Crystals that contain aluminium and their density and Debye temperature

The calculations cover 12 crystals that contain aluminium. They were run with SevenNet-l3i5 in SevenNet. The table collects the resulting density and Debye temperature.

| crystal | structure | density (g/cm³) | elastic Debye temperature (K) |
|---|---|---|---|
| LiAlO2 | R-3m | 3.3 | 855 |
| NbAlO4 | P2_1 | 5.0 | 640 |
| Sc4AlGaN6 | Cm | 3.9 | 548 |
| Nb5Al2C3 | R-3m | 6.5 | 479 |
| SrAl2Ge2O8 | P-3 | 3.5 | 423 |
| Lu2AlGaO6 | Cm | 7.5 | 401 |
| Al4As3P | Pmm2 | 3.3 | 371 |
| TaAl10W | P312 | 5.6 | 354 |
| AlGa4SbP4 | Cm | 4.1 | 349 |
| Al4Sb2AsP | R3m | 3.6 | 297 |
| Al3Ga5Te2Se2S4 | P1 | 3.7 | 202 |
| AlInTe2 | R-3m | 5.6 | 169 |

The density does not follow the Debye temperature in any clear way. Neither rises nor falls with the other. Split the table into two groups. The 3 crystals that contain phosphorus average 3.7 g/cm³ in density. The rest average 5.0 g/cm³.